**Films with (110) faces that contain oxygen: surface energy and electron affinity**

Below are 11 films with (110) faces that contain oxygen. For each one, the table shows the surface energy and electron affinity that come out of our PBEsol calculations in Quantum ESPRESSO.

| crystal | crystal structure | film | surface energy (J/m²) | electron affinity (eV) |
|---|---|---|---|---|
| SiO2(110) | I-42d | 7.1 Å | 2.031 | 4.47 |
| TiO2(110) | I4_1/amd | 4.0 Å | 1.599 | 4.14 |
| NbBO4(110) | I4_1/amd | 6.6 Å | 1.471 | 5.09 |
| HfSiO4(110) | I4_1/amd | 4.6 Å | 1.378 | 3.82 |
| Li2SiO3(110) | Cmc2_1 | 9.3 Å | 0.975 | 1.49 |
| LaSO(110) | Cmce | 5.4 Å | 0.970 | 1.90 |
| SiGeO4(110) | C222_1 | 15.0 Å | 0.950 | 4.06 |
| NbCoO4(110) | C2/m | 3.6 Å | 0.774 | 5.47 |
| BaO(110) | rock salt | 11.7 Å | 0.727 | 1.06 |
| SiCO4(110) | C222_1 | 4.4 Å | 0.516 | 2.27 |
| Zn2SO(110) | P4/mmm | 7.1 Å | 0.022 | 4.74 |

The surface energy runs from 0.022 J/m² for Zn2SO(110) up to 2.031 J/m² for SiO2(110). We find no clear link between electron affinity and surface energy across this table.